**Minimum direct gap and Young's modulus for a set of crystals that contain selenium**

Below are the minimum direct gap and Young's modulus of 9 crystals that contain selenium. All values come from r2SCAN calculations run in the unnamed plane-wave code.

\begin{tabular}{lrr}
\hline
crystal & minimum direct gap (eV) & Young's modulus (GPa) \\
\hline
ZnBe3Se4 (P-43m) & 3.167 & 117.0 \\
Al2Se3 (Immm) & 1.541 & 104.8 \\
ZnCdSeS (Pmm2) & 1.462 & 60.2 \\
Zn3CdTe3Se (P3m1) & 0.701 & 55.4 \\
KInSe2 (R-3m) & 1.854 & 55.4 \\
ZnIn2Se4 (I-4) & 1.499 & 48.9 \\
Cd5HgSe3S3 (P3m1) & 0.604 & 43.1 \\
TlAgSe (Pnma) & 0.921 & 36.0 \\
CaInAsSe (R3m) & 0.770 & 19.2 \\
\hline
\end{tabular}

There is a tendency for a larger minimum direct gap to come with a higher Young's modulus, with some exceptions. For TlAgSe against Zn3CdTe3Se it works the other way: the larger minimum direct gap belongs to TlAgSe (0.921 eV against 0.701 eV), but the Young's modulus of TlAgSe is lower (36.0 GPa against 55.4 GPa).